Minimum direct gap and effective electron mass for a set of crystals of three elements

BLYP calculations in SIESTA give the minimum direct gap and effective electron mass of the 7 crystals of three elements listed here. Before these calculations, all structures had been relaxed with PBEsol. The mean atomic mass needs no calculation beyond the formula.

```
crystal,structure,minimum direct gap (eV),electron mass (mₑ),mean atomic mass (u)
GaAlN2,P-4m2,3.151,0.265,31
GaAlP2,P-4m2,1.876,0.588,40
ZrSiC2,P6_3mc,0.964,0.506,36
Si4SnC5,I-4m2,1.495,0.308,29
Hf3GeO8,Pmm2,2.083,0.470,61
NaGaSe2,I4/mcm,1.659,0.328,63
GaAlAs2,P-4m2,1.088,0.081,62
```

The effective electron mass is largest for GaAlP2 and smallest for GaAlAs2, at 0.588 mₑ and 0.081 mₑ. No clear link between effective electron mass and mean atomic mass appears in these data. In the series GaAlN2 0.265 mₑ, GaAlP2 0.588 mₑ, GaAlAs2 0.081 mₑ, one element moves down its group, but the effective electron mass does not change in one direction throughout.